**The band gap and electron affinity of films that contain strontium**

Calculations with PBEsol, performed in Quantum ESPRESSO, provide the band gap and electron affinity of 9 films that contain strontium, which are shown in the table. Before these calculations, the structures had been relaxed with PBE.

```
crystal               crystal structure                     film  band gap (eV)  electron affinity (eV)
SrCdGeTe4(100)                        –  13 Å, Te at the surface            0.6                    4.85
BaSrF4(11-20)                      R-3m                    6.4 Å            5.3                    0.95
Sr3Cd3Ge3Te8Se4(100)                  –  13 Å, Se at the surface            0.7                    4.73
Sr2SO(11-20)                       R-3m                    7.9 Å            2.2                    2.00
SrPbCl4(11-20)                     R-3m                   10.0 Å            4.0                    2.84
BaSrO2(11-20)                      R-3m                    9.6 Å            1.5                    1.33
SrZrO3(100)                        Pnma                   11.8 Å            3.6                    2.26
SrF2(111)                      fluorite                   10.1 Å            6.3                    1.42
BaSrH4(101)                      P4/mmm                   14.1 Å            1.1                    2.94
```

The values of band gap span the interval between SrCdGeTe4(100), at 0.6 eV, and SrF2(111), at 6.3 eV. The electron affinity and the band gap tend to move in opposite directions: most crystals with a larger electron affinity have a smaller band gap. The comparison of SrPbCl4(11-20) with BaSrO2(11-20) runs against this pattern. Although SrPbCl4(11-20) has a larger electron affinity (2.84 eV versus 1.33 eV), its band gap of 4.0 eV is larger than that of BaSrO2(11-20) (1.5 eV).